Crystals that contain europium and their maximum atomic spin moment, volume per atom and formation energy

Table entries give the maximum atomic spin moment, volume per atom and formation energy for 9 crystals that contain europium. These values come from PBE+U calculations carried out in VASP. The mean atomic mass is determined by the formula and does not depend on the calculations.

| crystal | max. spin moment of an atom (μB) | mean atomic mass (u) | volume per atom (Å³) | formation energy (eV/atom) |
|---|---|---|---|---|
| SrEu3Si2Ge6 (C2) | 6.75 | 86.29 | 25.2 | −0.419 |
| CaEu2Ga3Si3 (P6_3/mmc) | 6.72 | 70.82 | 22.8 | −0.485 |
| Eu2Y4Ga17Ag5 (C2/m) | 6.71 | 85.15 | 19.9 | −0.438 |
| EuSi2Sn2 (P4_2mc) | 6.78 | 89.11 | 27.8 | 0.000 |
| EuTiB3 (P2_1/m) | 6.73 | 46.45 | 12.3 | −0.434 |
| LiEuSb (Pnma) | 6.74 | 93.55 | 27.0 | −0.959 |
| EuMnAl2Ga (Pnma) | 6.74 | 66.12 | 19.8 | −0.221 |
| EuCd8Ag4 (I4/mmm) | 6.76 | 114.06 | 22.2 | −0.156 |
| Eu2AlHg6 (C2/m) | 6.76 | 170.49 | 27.3 | −0.293 |

The maximum atomic spin moment ranges from 6.71 μB for Eu2Y4Ga17Ag5 to 6.78 μB for EuSi2Sn2. Where the maximum atomic spin moment is larger, the formation energy is mostly higher too. LiEuSb and Eu2Y4Ga17Ag5 run against this tendency. LiEuSb has the larger maximum atomic spin moment (6.74 μB against 6.71 μB), yet its formation energy is lower (−0.959 eV/atom against −0.438 eV/atom).